**Results for crystals of space group P6_3/mmc: volume per atom and band gap**

We consider 13 crystals of space group P6_3/mmc. Their volume per atom and band gap were computed in VASP at the MS2 level and are listed below. The mean atomic mass depends only on the formula. It is therefore not an outcome of the calculations.

```json
[
  {"crystal": "BaLiSb", "volume per atom (Å³)": 31.507, "mean atomic mass (u)": 89, "band gap (eV)": 0.88},
  {"crystal": "Na3Sb", "volume per atom (Å³)": 28.501, "mean atomic mass (u)": 48, "band gap (eV)": 0.92},
  {"crystal": "MgVN2", "volume per atom (Å³)": 9.089, "mean atomic mass (u)": 26, "band gap (eV)": 0.00},
  {"crystal": "Si", "volume per atom (Å³)": 20.005, "mean atomic mass (u)": 28, "band gap (eV)": 0.87},
  {"crystal": "PbS", "volume per atom (Å³)": 32.121, "mean atomic mass (u)": 120, "band gap (eV)": 1.55},
  {"crystal": "LaInPd2", "volume per atom (Å³)": 21.641, "mean atomic mass (u)": 117, "band gap (eV)": 0.00},
  {"crystal": "K3Sb", "volume per atom (Å³)": 43.055, "mean atomic mass (u)": 60, "band gap (eV)": 0.73},
  {"crystal": "BaLiAs", "volume per atom (Å³)": 26.889, "mean atomic mass (u)": 73, "band gap (eV)": 1.15},
  {"crystal": "Sn", "volume per atom (Å³)": 34.775, "mean atomic mass (u)": 119, "band gap (eV)": 0.00},
  {"crystal": "SnO2", "volume per atom (Å³)": 29.048, "mean atomic mass (u)": 50, "band gap (eV)": 1.94},
  {"crystal": "BaLiBi", "volume per atom (Å³)": 32.937, "mean atomic mass (u)": 118, "band gap (eV)": 0.57},
  {"crystal": "Li3P", "volume per atom (Å³)": 14.116, "mean atomic mass (u)": 13, "band gap (eV)": 0.97},
  {"crystal": "MgMoN2", "volume per atom (Å³)": 9.607, "mean atomic mass (u)": 37, "band gap (eV)": 0.84}
]
```

On the whole, the volume per atom is larger where the mean atomic mass is higher. This is a tendency, not a law. Not every pair follows this. PbS has a mean atomic mass of 120 u, and K3Sb one of 60 u. The volume per atom of PbS is smaller, however, at 32.121 Å³ compared with 43.055 Å³. A single element changes in the series BaLiAs 26.889 Å³, BaLiSb 31.507 Å³, BaLiBi 32.937 Å³, each time to the one below it. The volume per atom goes up each time.